## Crystals that contain oxygen: band gap and formation energy

Below are PBEsol values of band gap and formation energy for 11 crystals that contain oxygen, obtained with Quantum ESPRESSO.

```
crystal                    band gap (eV)  formation energy (eV/atom)
ZrSeO (I-4m2)                      0.000                     -1.6442
Al2Ga2SiCO2 (P3m1)                 0.000                     -0.5919
PbGeO3 (cubic perovskite)          0.000                     -1.4306
MgHgO2 (P-4m2)                     0.000                     -1.4227
LiCo2AuO4 (C2/m)                   0.314                     -1.0528
Ti3SiO8 (Immm)                     1.550                     -3.0131
Ba3Zr2TiO9 (P4/mmm)                1.857                     -3.3250
Cs6Br4O (R-3c)                     2.062                     -1.7094
CaGeSnO5 (C2/c)                    2.657                     -2.1765
SiGeO4 (Pmmm)                      3.020                     -2.2411
SrCaO2 (P4/mmm)                    3.240                     -2.8981
```

The formation energy is highest for Al2Ga2SiCO2, at -0.5919 eV/atom, and lowest for Ba3Zr2TiO9, at -3.3250 eV/atom. Where the band gap is larger, the formation energy is usually lower. CaGeSnO5 and Ti3SiO8 run against this trend. The band gap of CaGeSnO5 is larger (2.657 eV against 1.550 eV), but its formation energy is higher (-2.1765 eV/atom against -3.0131 eV/atom). PBEsol usually gives band gaps smaller than measured. Some of these crystals exist only on paper, and calculations of this kind do not show whether all can be made.